We calculated the density of states near the Fermi level and degree of spin polarisation near the Fermi level of 16 crystals of three elements with WC, using GPAW, and collect the results here. We took the structures as relaxed with r2SCAN and did not relax them again. Note that the mean atomic mass comes from the formula alone, not from the calculations.

| crystal | structure | mean atomic mass (u) | DOS within 0.2 eV of the Fermi level (states/eV per atom) | degree of spin polarisation (%) |
|---|---|---|---|---|
| TiVO3 | cubic perovskite | 29.36 | 0.7 | 99.54 |
| NaNiO2 | C2/m | 28.42 | 0.2 | 92.67 |
| SrCo2O3 | Cmmm | 42.25 | 0.9 | 73.07 |
| Y3TiO6 | P-62m | 41.06 | 0.5 | 71.42 |
| NbAlCo2 | Heusler | 59.44 | 0.3 | 67.75 |
| Fe3Ni3Pt2 | P-4m2 | 91.72 | 1.0 | 58.91 |
| NbCo2Ir | Heusler | 100.75 | 2.2 | 56.22 |
| NbCo2Pt | Heusler | 101.46 | 1.5 | 55.28 |
| Fe3Pd3Pt2 | P-4m2 | 109.62 | 0.9 | 52.37 |
| BiFeO3 | R3c | 62.56 | 0.7 | 50.09 |
| MnRhAs | P-62m | 77.59 | 0.6 | 47.42 |
| Ni2PbO3 | Cmmm | 62.10 | 0.7 | 34.22 |
| Mg2FeBr6 | Fm-3m | 64.88 | 0.7 | 33.78 |
| FeHO2 | Cmcm | 22.21 | 0.8 | 33.61 |
| Ti2CrN3 | P-3m1 | 31.63 | 0.5 | 17.84 |
| MnRhSb | half-Heusler | 93.20 | 0.7 | 14.82 |

The degree of spin polarisation near the Fermi level spans from 14.82 % for MnRhSb to 99.54 % for TiVO3. We see no clear trend linking the mean atomic mass to the degree of spin polarisation near the Fermi level in this set. The mean atomic mass of Fe3Ni3Pt2 (91.72 u) is close to that of MnRhSb (93.20 u), yet their degree of spin polarisation near the Fermi level differs clearly, at 58.91 % and 14.82 %.